Here we have 12 crystals of space group R-3m, and the table gives their volume per atom and formation energy as we calculate them with SevenNet-0+D3(BJ) in SevenNet. We work out the mean atomic mass from the formula, so it isn't a result of the calculations.

| crystal | volume per atom (Å³) | formation energy (eV/atom) | mean atomic mass (u) |
|---|---|---|---|
| Sb2Te3 | 31.3 | −0.1490 | 125.3 |
| GaGeTe | 28.1 | −0.2264 | 90.0 |
| Al4C3 | 11.4 | −0.1496 | 20.6 |
| Sb2Se3 | 26.3 | −0.3060 | 96.1 |
| ZrHfO4 | 11.0 | −3.4907 | 55.6 |
| Cs2CdS2O6 | 17.3 | −1.6505 | 48.9 |
| Sb2Te2Se | 29.8 | −0.1871 | 115.5 |
| NaLaS2 | 24.5 | −1.9791 | 56.5 |
| ZrGeO4 | 10.2 | −2.2696 | 38.0 |
| ZrTiO4 | 10.2 | −3.1487 | 33.8 |
| LiAgF2 | 12.1 | −1.9469 | 38.2 |
| Rb2Sn2O3 | 23.0 | −1.5326 | 65.2 |

Compare ZrHfO4 and NaLaS2. Their mean atomic mass is nearly equal (55.6 u and 56.5 u), while their volume per atom is clearly apart (11.0 Å³ and 24.5 Å³). The table shows a clear tendency. Crystals whose mean atomic mass is higher mostly have a volume per atom that is larger too. Not every pair follows it. ZrHfO4 has a mean atomic mass of 55.6 u and LiAgF2 one of 38.2 u, but the volume per atom of ZrHfO4 is 11.0 Å³, which is smaller than the 12.1 Å³ of LiAgF2.